## Computed density of states near the Fermi level and work function for a set of films with (100) faces

This table contains calculated density of states near the Fermi level and work function for 14 films with (100) faces. Method: rev-vdW-DF2. Code: CP2K. All calculations use structures previously relaxed with PBE.

```
crystal        crystal structure    film  DOS within 0.2 eV of the Fermi level (states/eV per atom)  work function (eV)
PtIr(100)                   C2/m  13.5 Å                                                      1.399                5.88
Ti2SiGe3(100)                 C2   4.3 Å                                                      0.786                4.69
WMoN2(100)                  Imm2   8.6 Å                                                      0.587                4.67
NbWSi4(100)                 C2/m   4.0 Å                                                      0.919                4.56
TiGaSb(100)                 Fdd2   5.3 Å                                                      0.814                4.50
TaNbN2(100)                 Imm2   5.9 Å                                                      0.630                4.44
LaRuSi3(100)                I4mm   8.5 Å                                                      0.443                4.21
Ta2Se(100)                P4/nmm   6.7 Å                                                      0.931                4.16
AlIn6(100)                  C2/m  17.5 Å                                                      0.490                4.08
LaIrGe3(100)                I4mm  11.2 Å                                                      0.362                4.05
Zr2Au(100)                I4/mmm   8.3 Å                                                      1.013                3.70
LiSc2Ga2(100)             P4/mbm  13.7 Å                                                      0.993                3.64
YScPb(100)                I4/mmm   6.7 Å                                                      1.548                3.62
CaYAgGe(100)                C2/m  16.6 Å                                                      0.625                3.04
```

The density of states near the Fermi level does not follow the work function in any consistent way here.